Computed electron affinity, minimum direct gap and ionisation energy of films that contain oxygen

The table lists the electron affinity, minimum direct gap and ionisation energy of 6 films that contain oxygen. I calculated all values with HSE12 in VASP. For the structures, I used the result of a relaxation with HSE06 done before these runs.

| crystal | crystal structure | film | electron affinity (eV) | minimum direct gap (eV) | ionisation energy (eV) |
|---|---|---|---|---|---|
| SrO2(100) | Cmcm | 12.9 Å | 1.013 | 4.4 | 5.38 |
| Li3AlGa2O6(010) | Cm | 4.6 Å | 3.105 | 4.5 | 7.53 |
| GaHO2(010) | Pnma | 4.5 Å | 4.879 | 5.3 | 10.06 |
| TaNO(110) | P2_1/c | 3.5 Å | 3.393 | 3.3 | 6.58 |
| HfO2(110) | P2_1/c | 10.8 Å | 1.445 | 5.7 | 7.15 |
| SnO2(101) | rutile | 8.0 Å | 5.888 | 2.7 | 8.59 |

Where the electron affinity is larger, the ionisation energy is mostly higher too. TaNO(110) does not follow this: its electron affinity is larger than that of Li3AlGa2O6(010) (3.393 eV against 3.105 eV), yet its ionisation energy is lower (6.58 eV against 7.53 eV). At the top of the ionisation energy range is GaHO2(010) with 10.06 eV, and at the bottom is SrO2(100) with 5.38 eV.